Table of mean nearest-neighbour distance and elastic constant C44 for crystals that contain rhenium

Below are PET-OMAD-S values of mean nearest-neighbour distance and elastic constant C44 for 7 crystals that contain rhenium, all calculated with UPET 0.3.1.

| crystal | structure | mean nearest-neighbour distance (Å) | C44 (GPa) |
|---|---|---|---|
| V2AlRe | Heusler | 2.60 | 92.25 |
| Ba2CaReS6 | I4/m | 2.54 | 0.18 |
| Re3Bi2S3 | P-62m | 2.47 | 53.77 |
| ReMoO6 | P6/mmm | 1.88 | 55.64 |
| ReO3 | ReO3 type | 1.87 | 72.36 |
| NaReO4 | I4_1/a | 1.87 | 12.64 |
| ReMoO6 | P4mm | 1.86 | 67.32 |

Within these crystals, the elastic constant C44 gives little guide to the mean nearest-neighbour distance. The mean nearest-neighbour distance is largest for V2AlRe, at 2.60 Å, and smallest for ReMoO6 (P4mm), at 1.86 Å.